Oxygen vacancies: defect formation energy, gap between filled and empty levels and maximum shift of a host atom

The table below gives the defect formation energy, gap between filled and empty levels and maximum shift of a host atom of 15 oxygen vacancies, calculated with PBE in VASP 6.6.1.

```json
[
  {"crystal": "ScAlCu2O4", "crystal structure": "P-3m1", "defect": "O vacancy (next to 3 Al and 1 Cu), cell of 31 atoms", "defect formation energy (eV)": 5.255, "gap between filled and empty levels (eV)": 1.81, "max. shift of a host atom (Å)": 0.42},
  {"crystal": "ZrTiPb2O6", "crystal structure": "P4mm", "defect": "O vacancy (next to 1 Ti), cell of 29 atoms", "defect formation energy (eV)": 4.655, "gap between filled and empty levels (eV)": 0.72, "max. shift of a host atom (Å)": 0.76},
  {"crystal": "HfZn2O4", "crystal structure": "spinel", "defect": "O vacancy, cell of 27 atoms", "defect formation energy (eV)": 5.106, "gap between filled and empty levels (eV)": 1.95, "max. shift of a host atom (Å)": 0.56},
  {"crystal": "MgZnO2", "crystal structure": "R-3m", "defect": "O vacancy, cell of 27 atoms", "defect formation energy (eV)": 4.896, "gap between filled and empty levels (eV)": 2.35, "max. shift of a host atom (Å)": 0.26},
  {"crystal": "SiGeSn2O8", "crystal structure": "Cmm2", "defect": "O vacancy (site 2 of 4), cell of 23 atoms", "defect formation energy (eV)": 3.660, "gap between filled and empty levels (eV)": 1.98, "max. shift of a host atom (Å)": 0.61},
  {"crystal": "Mg5ZnO6", "crystal structure": "C2/m", "defect": "O vacancy (next to 6 Mg), cell of 35 atoms", "defect formation energy (eV)": 6.648, "gap between filled and empty levels (eV)": 1.80, "max. shift of a host atom (Å)": 0.02},
  {"crystal": "MgO", "crystal structure": "zinc blende", "defect": "O vacancy, cell of 31 atoms", "defect formation energy (eV)": 6.122, "gap between filled and empty levels (eV)": 2.19, "max. shift of a host atom (Å)": 0.02},
  {"crystal": "Ta2O5", "crystal structure": "C2/m", "defect": "O vacancy (site 3 of 3), cell of 27 atoms", "defect formation energy (eV)": 5.424, "gap between filled and empty levels (eV)": 0.59, "max. shift of a host atom (Å)": 0.25},
  {"crystal": "Mg3Zn2O5", "crystal structure": "C2/m", "defect": "O vacancy (next to 3 Mg and 3 Zn), cell of 29 atoms", "defect formation energy (eV)": 4.830, "gap between filled and empty levels (eV)": 2.34, "max. shift of a host atom (Å)": 0.28},
  {"crystal": "LaYO3", "crystal structure": "Cm", "defect": "O vacancy (site 7 of 9), cell of 29 atoms", "defect formation energy (eV)": 6.550, "gap between filled and empty levels (eV)": 0.41, "max. shift of a host atom (Å)": 0.17},
  {"crystal": "GeSn3O8", "crystal structure": "Immm", "defect": "O vacancy (site 3 of 3), cell of 23 atoms", "defect formation energy (eV)": 3.705, "gap between filled and empty levels (eV)": 0.56, "max. shift of a host atom (Å)": 0.17},
  {"crystal": "Mg2ZnCdO4", "crystal structure": "Cm", "defect": "O vacancy (site 6 of 8), cell of 31 atoms", "defect formation energy (eV)": 4.717, "gap between filled and empty levels (eV)": 0.26, "max. shift of a host atom (Å)": 0.64},
  {"crystal": "Al2O3", "crystal structure": "C2/m", "defect": "O vacancy (site 3 of 3), cell of 29 atoms", "defect formation energy (eV)": 6.635, "gap between filled and empty levels (eV)": 3.41, "max. shift of a host atom (Å)": 0.20},
  {"crystal": "SiO2", "crystal structure": "P2_13", "defect": "O vacancy (site 1 of 2), cell of 23 atoms", "defect formation energy (eV)": 1.068, "gap between filled and empty levels (eV)": 5.55, "max. shift of a host atom (Å)": 0.79},
  {"crystal": "Li2TaNbO6", "crystal structure": "Amm2", "defect": "O vacancy (next to 1 Nb), cell of 29 atoms", "defect formation energy (eV)": 5.325, "gap between filled and empty levels (eV)": 0.98, "max. shift of a host atom (Å)": 0.65}
]
```

Here maximum shift of a host atom and defect formation energy tend to go in opposite directions: where the maximum shift of a host atom is larger, the defect formation energy is mostly lower. The O vacancy in Li2TaNbO6 and the O vacancy in GeSn3O8 run against this: the O vacancy in Li2TaNbO6 has the larger maximum shift of a host atom (0.65 Å against 0.17 Å), yet its defect formation energy is higher (5.325 eV against 3.705 eV).

We consider only neutral defects, with energies given for exchange of atoms with the pure elements.